The table below lists the mean nearest-neighbour distance and band gap of 8 crystals of space group I4/mmm that contain oxygen, calculated with r2SCAN+rVV10 in the unnamed plane-wave code.

```
crystal        mean nearest-neighbour distance (Å)  band gap (eV)
Nb5SbO6                                       2.09           0.00
Cd4Bi2O                                       2.50           0.00
Ca4Bi2O                                       2.70           1.15
Li2Nb2ZnO7                                    2.01           1.80
Zr3TiO8                                       2.14           2.15
Ba2SrCaTi4O12                                 2.11           2.24
Sr2TiO4                                       2.10           2.44
Y2SeO2                                        2.43           2.63
```

The values in the table reveal no clear connection between mean nearest-neighbour distance and band gap. Nb5SbO6 and Ba2SrCaTi4O12 differ little in mean nearest-neighbour distance (2.09 Å and 2.11 Å) but markedly in band gap (0.00 eV and 2.24 eV).